## Computed shear modulus and mean nearest-neighbour distance in crystals of space group Pm

Here are the shear modulus and mean nearest-neighbour distance I got for 11 crystals of space group Pm. All values were calculated in LAMMPS with Stillinger-Weber.

```
crystal         shear modulus (GPa)  mean nearest-neighbour distance (Å)
Zn2Hg4Te3SeS2                  18.9                               2.5451
Cd10Te8SeS                     22.0                               2.7240
Zn3CdTe2Se2                    28.5                               2.5246
Cd2Hg2TeSe3                    22.3                               2.6466
Cd2Hg2Te3Se                    18.2                               2.7180
Zn5Cd2HgS8                     33.3                               2.3749
Zn7HgS8                        24.8                               2.3502
Zn2Cd2TeSe3                    30.3                               2.5197
Zn5CdHg2S8                     30.8                               2.3758
Zn3Cd3Te2Se2S2                 31.2                               2.4889
Zn2CdHgSe4                     26.2                               2.4951
```

- There was a general tendency for a higher shear modulus to go with a smaller mean nearest-neighbour distance.
- One exception was Zn2Cd2TeSe3: its shear modulus was higher than that of Zn7HgS8 (30.3 GPa against 24.8 GPa), yet its mean nearest-neighbour distance was larger (2.5197 Å against 2.3502 Å).
- The 8 crystals that contain zinc had a mean shear modulus of 28.0 GPa, against 20.8 GPa for the rest.
- Of all the crystals in the table, Zn5Cd2HgS8 came out with the highest shear modulus, 33.3 GPa, while Cd2Hg2Te3Se came out with the lowest shear modulus, 18.2 GPa.